## The outward shift of the neighbours and density of states near the Fermi level of point defects in crystals that contain lithium

Below are calculated values for 16 point defects in crystals that contain lithium. The table gives the outward shift of the neighbours and density of states near the Fermi level, computed with PBEsol in GPAW 26.7.0.

| crystal | crystal structure | defect | mean outward shift of neighbours (Å) | DOS within 0.4 eV of the Fermi level (states/eV per atom) |
|---|---|---|---|---|
| Li2Si | R-3m | Si-on-Li antisite (13-fold site), cell of 24 atoms | -0.05 | 0.237 |
| Li4GaAu2As | R3m | Au-on-Li antisite (next to 3 As, 4 Au, 3 Ga and 4 Li), cell of 32 atoms | 0.02 | 0.237 |
| LiGa | Fd-3m | Ga-on-Li antisite, cell of 32 atoms | 0.00 | 0.206 |
| Li3Ga2 | R-3m | Ga-on-Li antisite (next to 7 Ga and 7 Li), cell of 35 atoms | 0.01 | 0.197 |
| LiTi2S4 | spinel | Ti vacancy, cell of 27 atoms | 0.06 | 0.136 |
| Li4RhH4 | I4/m | Rh vacancy, cell of 35 atoms | 0.41 | 0.124 |
| LiGaTe2 | R3m | Te vacancy (next to 3 Ga and 1 Li), cell of 27 atoms | -0.07 | 0.248 |
| Li2GaAu | F-43m | Li-on-Ga antisite, cell of 32 atoms | 0.02 | 0.295 |
| LiAl | Fd-3m | Al vacancy, cell of 31 atoms | -0.21 | 0.191 |
| LiPd2Ge | Heusler | Ge vacancy, cell of 31 atoms | 0.02 | 0.458 |
| Li5Tl2 | R-3m | Li vacancy (site 2 of 3), cell of 27 atoms | -0.05 | 0.371 |
| LiGaAg2 | Heusler | Li-on-Ga antisite, cell of 32 atoms | 0.01 | 0.267 |
| LiBTeS | Pmm2 | B-on-Li antisite, cell of 32 atoms | -0.27 | 0.218 |
| Li3Au | Fm-3m | Li-on-Au antisite, cell of 32 atoms | 0.10 | 0.349 |
| Na2Li4InSb | R-3m | Na vacancy, cell of 31 atoms | -0.17 | 0.339 |
| Li2GaRh | F-43m | Rh-on-Ga antisite, cell of 32 atoms | 0.01 | 0.416 |

The largest outward shift of the neighbours belongs to the Rh vacancy in Li4RhH4, at 0.41 Å. The smallest belongs to the B-on-Li antisite in LiBTeS, at -0.27 Å. Across these crystals, the density of states near the Fermi level says little about the outward shift of the neighbours.